Results for crystals that contain barium: band gap and formation energy

The following 16 crystals that contain barium are shown with band gap and formation energy. The calculations used optB88-vdW and were run in VASP. The mean atomic mass is fixed by the formula. It is not an output of the calculations. Some of these crystals exist only on paper. Calculations of this kind do not show which ones can be made.

```
crystal             mean atomic mass (u)  band gap (eV)  formation energy (eV/atom)
Ba2LaSbO6 (Fm-3m)                  63.13            4.0                     −2.9269
Ba2YSbO6 (Fm-3m)                   58.13            3.7                     −3.0231
Ba2LuSbO6 (Fm-3m)                  66.74            3.4                     −3.0120
Ba3Zr2O7 (I4/mmm)                  58.87            3.2                     −3.5573
BaZnO2 (Cmcm)                      58.68            2.2                     −2.3295
BaSrZn2O4 (Amm2)                   52.46            2.2                     −2.3480
Ba3Sn2O7 (I4/mmm)                  63.45            1.7                     −2.6087
BaAlSiH (P3m1)                     48.35            0.8                     −0.5373
Ba2AuAs (Heusler)                 136.64            0.6                     −1.1110
BaAgBi (P6_3/mmc)                 151.39            0.0                     −0.7202
BaAuBi (P6_3/mmc)                 181.09            0.0                     −0.8644
Ba2GaSbO6 (P4/mmm)                 56.21            0.0                     −2.4204
BaCd2S3 (Cmmm)                     76.39            0.0                     −1.0456
Ba2AgAuBi2 (P-6m2)                166.24            0.0                     −0.7921
Ba2AgAuBi2 (P-3m1)                166.24            0.0                     −0.7877
Ba3GaO (Pm-3m)                     99.54            0.0                     −1.3431
```

Crystals with a larger band gap mostly have a lower formation energy. This does not hold for BaAlSiH and Ba2GaSbO6. BaAlSiH has the larger band gap of the two, 0.8 eV against 0.0 eV. Its formation energy of −0.5373 eV/atom is higher than the −2.4204 eV/atom of Ba2GaSbO6. Ba2LaSbO6 against Ba3Zr2O7 is a further exception. For Ba2LaSbO6 the band gap is 4.0 eV, for Ba3Zr2O7 it is 3.2 eV, so Ba2LaSbO6 has the larger band gap. The formation energy of Ba2LaSbO6 is −2.9269 eV/atom, which is higher than −3.5573 eV/atom. The 9 crystals that contain oxygen have a mean formation energy of −2.6188 eV/atom. The rest average −0.8369 eV/atom. The formation energy is highest for BaAlSiH (−0.5373 eV/atom) and lowest for Ba3Zr2O7 (−3.5573 eV/atom).